The table lists formation energy and lattice parameter a for 6 crystals of the WC type, calculated with AM05 in VASP.

```
crystal,formation energy (eV/atom),a (Å)
MoP,-0.77,3.1992
MoC,-0.21,2.8866
TiAl,-0.26,2.8451
MoN,-0.45,2.8398
SiC,0.94,2.8305
NiCu,0.02,2.4646
```

A higher formation energy tends to go with a smaller lattice parameter a, with some exceptions. The trend does not hold for MoC and MoN. MoC has the higher formation energy, -0.21 eV/atom against -0.45 eV/atom, but its lattice parameter a is larger, 2.8866 Å against 2.8398 Å. At 3.1992 Å, the lattice parameter a of MoP is the largest lattice parameter a in the table. At 2.4646 Å, that of NiCu is the smallest lattice parameter a.